### Crystals that contain carbon: c-axis Drude plasma energy and density

Each row holds one of 11 crystals that contain carbon, together with its c-axis Drude plasma energy and density. The values come from PBE calculations run in VASP.

<table>
<tr><th>crystal</th><th>structure</th><th>c-axis Drude plasma energy (eV)</th><th>density (g/cm³)</th></tr>
<tr><td>W2MoC3</td><td>R32</td><td>2.56</td><td>13.2</td></tr>
<tr><td>HfVWC3</td><td>P3m1</td><td>3.81</td><td>11.7</td></tr>
<tr><td>HfMoC</td><td>P3m1</td><td>2.01</td><td>11.2</td></tr>
<tr><td>VWCN</td><td>R3m</td><td>2.64</td><td>10.9</td></tr>
<tr><td>ZrHf2C2N</td><td>P3m1</td><td>4.31</td><td>10.8</td></tr>
<tr><td>ZrWMoC2</td><td>R3m</td><td>4.55</td><td>10.1</td></tr>
<tr><td>HfTi2CN2</td><td>I4mm</td><td>3.53</td><td>8.2</td></tr>
<tr><td>Zr2NbCN2</td><td>P-3m1</td><td>5.81</td><td>7.3</td></tr>
<tr><td>Nb2CN</td><td>P3m1</td><td>6.51</td><td>6.4</td></tr>
<tr><td>Ti2CrCN2</td><td>P3m1</td><td>3.51</td><td>5.5</td></tr>
<tr><td>LaC2</td><td>I4/mmm</td><td>6.39</td><td>5.3</td></tr>
</table>

Across the table, a lower density is mostly found in crystals whose c-axis Drude plasma energy is higher. One exception is ZrWMoC2: its c-axis Drude plasma energy is higher than that of Ti2CrCN2 (4.55 eV against 3.51 eV), yet its density is higher, at 10.1 g/cm³ against 5.5 g/cm³.

The 3 crystals that contain molybdenum have a mean c-axis Drude plasma energy of 3.04 eV. For the others, the mean is 4.56 eV. The highest c-axis Drude plasma energy in the table belongs to Nb2CN, at 6.51 eV, and the lowest to HfMoC, at 2.01 eV.